## A look at crystals with the hcp structure through their c/a ratio, shortest interatomic distance and volume per atom

For 6 crystals with the hcp structure, we calculated the c/a ratio, shortest interatomic distance and volume per atom with r2SCAN, using the unnamed plane-wave code. The results are collected in the table that follows.

| crystal | c/a | shortest distance (Å) | volume per atom (Å³) |
|---|---|---|---|
| Gd | 1.62 | 3.63 | 33.9 |
| Tl | 1.59 | 3.44 | 30.1 |
| Zr | 1.59 | 3.19 | 23.5 |
| Ti | 1.58 | 2.87 | 17.3 |
| Ru | 1.57 | 2.64 | 13.5 |
| Be | 1.57 | 2.21 | 7.9 |

The largest shortest interatomic distance belongs to Gd (3.63 Å), while Be has the smallest (2.21 Å). Here the volume per atom and the shortest interatomic distance put the crystals in precisely the same order.